Fermi velocity and density of states near the Fermi level of crystals of two elements

The table below holds 13 crystals of two elements. Its columns give the Fermi velocity and density of states near the Fermi level. The values come from calculations with PBE in ABINIT. The crystal structures were relaxed beforehand with PBEsol. Mean atomic mass needs no calculation of the crystal. The formula fixes it.

| crystal | structure | mean atomic mass (u) | mean Fermi velocity (×10⁵ m/s) | DOS within 0.2 eV of the Fermi level (states/eV per atom) |
|---|---|---|---|---|
| TaGe | zinc blende | 127 | 3.9 | 0.80 |
| WMo2 | Fmmm | 125 | 7.8 | 0.54 |
| RuMo | WC type | 99 | 5.0 | 0.91 |
| TiRh3 | Cu3Au type | 89 | 4.2 | 0.87 |
| Al2Pt | antifluorite | 83 | 9.9 | 0.39 |
| NaSb | P4/mmm | 72 | 11.7 | 0.30 |
| AlRu | CsCl type | 64 | 5.6 | 0.78 |
| NiCu3 | R-3m | 62 | 5.4 | 0.51 |
| CoCu | CsCl type | 61 | 3.3 | 0.83 |
| NiSi2 | fluorite | 38 | 6.7 | 0.29 |
| TiAl | P4/mmm | 37 | 3.8 | 0.88 |
| CrN | rock salt | 33 | 2.2 | 1.19 |
| LiC | WC type | 9 | 9.3 | 0.31 |

The density of states near the Fermi level and the Fermi velocity tend to move in opposite directions. A higher density of states near the Fermi level mostly comes with a lower Fermi velocity. Compare RuMo with CoCu. The density of states near the Fermi level of RuMo is higher, 0.91 states/eV per atom against 0.83 states/eV per atom. But the Fermi velocity of RuMo is higher, 5.0 ×10⁵ m/s against 3.3 ×10⁵ m/s. CrN has the highest density of states near the Fermi level here, 1.19 states/eV per atom. NiSi2 has the lowest, 0.29 states/eV per atom.